Below are the densities of states near the Fermi level of 10 crystals of space group P6/mmm. The calculations used r2SCAN as implemented in Quantum ESPRESSO 7.5. All structures had been relaxed beforehand with PBEsol. Unlike the other columns, the mean atomic mass is fixed by the formula alone.

```
crystal   mean atomic mass (u)  DOS within 0.2 eV of the Fermi level (states/eV per atom)
LaAg3Si2                  86.4                                                       0.39
TaB2                      67.5                                                       0.32
CsC8                      25.4                                                       0.21
LaPd2                    117.2                                                       0.53
YCo5                      63.9                                                       1.12
Ta                       180.9                                                       1.02
Cd                       112.4                                                       0.37
RbC8                      20.2                                                       0.23
Hg                       200.6                                                       0.16
LaRu3Si2                  83.0                                                       0.82
```

The density of states near the Fermi level is highest for YCo5, at 1.12 states/eV per atom, and lowest for Hg, at 0.16 states/eV per atom. In this table the mean atomic mass and the density of states near the Fermi level show no clear relation.